### Calculated net spin moment per atom outside the frozen 4f shells, formation energy and volume per atom for crystals of three elements

PBE calculations with VASP 6.6.1 were performed for 9 crystals of three elements, and the resulting net spin moment per atom outside the frozen 4f shells, formation energy and volume per atom are given in the table. The values of the mean atomic mass are derived from the composition alone and are not results of the calculations.

```
crystal            mean atomic mass (u)  net moment per atom, without frozen 4f (μB)  formation energy (eV/atom)  volume per atom (Å³)
NdMnGa4 (Cmcm)                       80                                          0.0                      −0.369                  18.8
Ho2MgCo2 (Cmmm)                      94                                          0.3                      −0.196                  20.9
TbAl4Fe8 (I4/mmm)                    55                                          1.2                      −0.226                  13.7
Pr2Ni3Ge5 (Ibam)                     82                                          0.0                      −0.656                  17.6
Pr2MgNi2 (P4/mbm)                    85                                          0.0                      −0.286                  22.2
TmFe4B (P6/mmm)                      67                                          1.3                      −0.258                  12.8
Sm2Mn3Si6 (Amm2)                     58                                          0.4                      −0.379                  17.4
DyIn7Co2 (I4/mmm)                   108                                          0.0                      −0.133                  21.9
TbNiAs2 (P4/nmm)                     92                                          0.0                      −0.879                  18.5
```

With 22.2 Å³, the volume per atom of Pr2MgNi2 is the largest in the set. The smallest volume per atom, 12.8 Å³, is calculated for TmFe4B. A broad positive correlation between mean atomic mass and volume per atom is observed, with a higher mean atomic mass mostly going together with a larger volume per atom. An exception is provided by Ho2MgCo2 and Pr2MgNi2: Ho2MgCo2 has the higher mean atomic mass (94 u against 85 u), yet its volume per atom is smaller (20.9 Å³ against 22.2 Å³).